Calculated refractive index, density, volume per atom and static permittivity for crystals of space group Imm2

For 13 crystals of space group Imm2, refractive index, density, volume per atom and static permittivity were calculated with r2SCAN, using the unnamed plane-wave code. The table gives the results.

```
crystal      long-wavelength refractive index  density (g/cm³)  volume per atom (Å³)  static relative permittivity
Y2Sc2In3N7                              2.913             6.54                  12.9                          74.4
YSc2In2N5                               2.890             6.32                  12.6                          48.7
BeCd2Te3                                2.721             5.59                  30.5                          10.4
Zn2BeTe3                                2.743             5.46                  26.5                           9.8
Mg2Zn2CdO5                              1.984             4.89                  12.6                           8.0
Mg2Zn2CdSe5                             2.331             4.51                  25.3                           8.4
MgZn4S4O                                2.242             3.96                  18.0                           8.5
MgZn4S5                                 2.248             3.67                  20.2                           8.1
Mg2Zn2CdS5                              2.168             3.43                  21.9                           7.7
Al3As2P                                 2.813             3.28                  22.1                          10.0
Na5LiC6                                 1.608             1.61                  16.7                           7.6
NaLiC2                                  1.646             1.48                  15.1                           7.1
NaLi2C3                                 1.666             1.40                  14.4                           7.1
```

Only one element changes in the series Mg2Zn2CdO5 8.0, Mg2Zn2CdS5 7.7, Mg2Zn2CdSe5 8.4. The static permittivity does not move in one direction down the group. Sorting by static permittivity brings out a trend. A higher static permittivity generally means a higher refractive index. Against the trend, Na5LiC6 has a higher static permittivity than NaLi2C3, 7.6 against 7.1, and a refractive index that is lower, 1.608 against 1.666.